Calculations with MACE-MPA-0 in MACE gave the elastic constant C44, formation energy and mean nearest-neighbour distance of 9 crystals of space group P-6m2 that contain tin. These values are collected in the table.

| crystal | C44 (GPa) | formation energy (eV/atom) | mean nearest-neighbour distance (Å) |
|---|---|---|---|
| Na2SnPbO4 | 35.3 | -1.4755 | 2.19 |
| Mn3Al3IrSn | 32.4 | -0.1144 | 2.62 |
| InAg6Sn | 19.7 | -0.0385 | 2.98 |
| InCu6Sn | 38.9 | 0.0063 | 2.64 |
| CuAuSn2 | 23.6 | -0.1097 | 2.69 |
| Ti12TlCd2Sn | 33.0 | -0.0603 | 2.90 |
| Ni3Cu3Sn2 | 49.7 | -0.0964 | 2.60 |
| ZnAl2SnO6 | 45.8 | -1.9468 | 1.97 |
| InAu6Sn | 7.3 | -0.0870 | 2.92 |

Ni3Cu3Sn2 has the highest elastic constant C44 in the table, at 49.7 GPa. InAu6Sn has the lowest, at 7.3 GPa. Where the mean nearest-neighbour distance is larger, the elastic constant C44 is mostly lower.

Check InAg6Sn and InAu6Sn for yourself. InAg6Sn has the larger mean nearest-neighbour distance (2.98 Å, against 2.92 Å for InAu6Sn), yet its elastic constant C44 (19.7 GPa) is higher than that of InAu6Sn (7.3 GPa). The crystals that contain indium number 3. They have a mean elastic constant C44 of 22.0 GPa. For the rest it is 36.6 GPa.

These calculations do not tell whether each crystal can be made. Some of them are only hypothetical.